**Computed band gap, effective hole mass and formation energy for crystals of 5 elements**

For 10 crystals of 5 elements, we calculated the band gap, effective hole mass and formation energy with r2SCAN, using GPAW. The results are collected in the table below. The mean atomic mass in the table is not a calculated quantity. It follows directly from the chemical formula.

| crystal | band gap (eV) | hole mass (mₑ) | formation energy (eV/atom) | mean atomic mass (u) |
|---|---|---|---|---|
| LaLuYAlO6 (R3) | 4.6 | 2.550 | -3.512 | 53 |
| RbZn2BBr2O3 (R32) | 4.3 | 2.126 | -1.966 | 48 |
| NaLaZrHfO6 (I-4) | 4.4 | 1.224 | -3.474 | 53 |
| CdHgPbTe2Se (Cm) | 0.9 | 0.611 | -0.419 | 142 |
| Mg2ZnCdSeS3 (Cm) | 2.6 | 0.557 | -1.235 | 50 |
| ZnBe5Cd3Hg3S12 (P31m) | 1.2 | 0.486 | -0.736 | 60 |
| MgCdSi2As2P2 (P-4) | 1.7 | 0.302 | -0.358 | 51 |
| Zn2Cd2TeSe2S (P2) | 1.1 | 0.262 | -0.732 | 84 |
| Al2Ga2SbAs2P (Cm) | 0.8 | 0.197 | -0.445 | 62 |
| Al2Ga2SbAs2P (Amm2) | 0.7 | 0.195 | -0.443 | 62 |

The effective hole mass is largest for LaLuYAlO6 (2.550 mₑ) and smallest for Al2Ga2SbAs2P (Amm2) (0.195 mₑ). Broadly, where the effective hole mass is larger, the band gap is larger too. One departure concerns CdHgPbTe2Se and MgCdSi2As2P2. With 0.611 mₑ, CdHgPbTe2Se has a larger effective hole mass than MgCdSi2As2P2 with 0.302 mₑ, but its band gap is smaller: 0.9 eV compared with 1.7 eV.